**Table of band gap and surface energy for films that contain germanium**

This data set holds 11 films that contain germanium with their band gap and surface energy, all calculated with r2SCAN+D3(BJ)-ATM using the unnamed plane-wave code.

```
crystal,crystal structure,film,band gap (eV),surface energy (J/m²)
WSiGe(110),I4mm,13.9 Å,0.00,2.421
Al2SiGeO7(010),Cm,7.8 Å,3.67,1.938
SiGeN2O(001),P2_1,14.4 Å,3.26,1.805
VGe2(11-20),P6_222,8.7 Å,0.00,1.564
PdGe(001),Pnma,9.3 Å,0.00,1.553
SiGeO4(010),P2_1/c,8.7 Å,3.85,1.408
GeO2(110),rutile,12.5 Å,2.31,1.315
TiGe2(100),Fddd,4.9 Å,0.00,1.160
Ca2Ge3O8(110),C2/m,15.4 Å,3.77,1.124
CdGeAs2(110),I-42d,8.4 Å,0.81,0.679
Cu2GeS3(010),Cc,17.0 Å,0.70,0.625
```

The highest surface energy in the table belonged to WSiGe(110) (2.421 J/m²), the lowest to Cu2GeS3(010) (0.625 J/m²). No clear connection between the band gap and the surface energy appeared in these data.